Scope: 10 crystals of space group Fmmm that contain nitrogen. Quantities: band gap, mean nearest-neighbour distance and lattice parameter b. Method: PBEsol, run in VASP. Some of these crystals exist only on paper, and calculations of this kind do not show which ones can be made.

| crystal | band gap (eV) | mean nearest-neighbour distance (Å) | b (Å) |
|---|---|---|---|
| Sc2AlInN4 | 1.3 | 2.176 | 8.937 |
| Y2Sc4AlGaN8 | 0.4 | 2.184 | 9.236 |
| TiTaN2O | 0.0 | 2.013 | 7.588 |
| LaTaN2O | 0.6 | 2.137 | 7.973 |
| BaCo2CN | 0.0 | 2.045 | 8.595 |
| TaSbN2O | 0.3 | 2.061 | 8.028 |
| Sc3InN4 | 0.6 | 2.229 | 9.079 |
| YSc2AlN4 | 0.3 | 2.208 | 9.047 |
| Zr2CN | 0.0 | 2.295 | 9.228 |
| TaAlN2O | 0.0 | 1.970 | 7.729 |

The lattice parameter b is largest for Y2Sc4AlGaN8, at 9.236 Å, and smallest for TiTaN2O, at 7.588 Å. Most crystals with a larger mean nearest-neighbour distance also show a larger lattice parameter b. One exception is LaTaN2O against BaCo2CN: LaTaN2O has the larger mean nearest-neighbour distance (2.137 Å against 2.045 Å), yet its lattice parameter b is smaller (7.973 Å against 8.595 Å). For the 4 crystals that contain tantalum, the mean lattice parameter b is 7.830 Å, compared with 9.020 Å for the others.